The table below lists the volume per atom, formation energy and band gap of 9 crystals of space group R-3, all calculated with HSE06 in the unnamed code.

| crystal | volume per atom (Å³) | formation energy (eV/atom) | band gap (eV) |
|---|---|---|---|
| PdSnCl6 | 25.0 | -0.6320 | 0.00 |
| MgTiF6 | 14.2 | -3.6725 | 6.94 |
| ZnGeS3 | 20.5 | -0.4054 | 1.93 |
| MgSiSe3 | 21.1 | -0.6863 | 1.56 |
| La2MnNiO6 | 11.5 | -2.6898 | 2.94 |
| Y2ZnNiO6 | 10.7 | -2.3514 | 2.73 |
| SnPb3O6 | 14.3 | -1.0755 | 1.73 |
| CaLa2MnO6 | 13.0 | -2.9290 | 4.27 |
| CdSnO3 | 13.0 | -1.4607 | 2.84 |

Crystals with a higher formation energy mostly have a larger volume per atom as well, although this is a tendency rather than a strict rule. The tendency does not hold for Y2ZnNiO6 and MgTiF6. The formation energy of Y2ZnNiO6 is higher, -2.3514 eV/atom against -3.6725 eV/atom, but its volume per atom, 10.7 Å³, is smaller than that of MgTiF6, 14.2 Å³. Among the crystals that contain oxygen, 5 in number, the volume per atom averages 12.5 Å³. The other crystals average 20.2 Å³.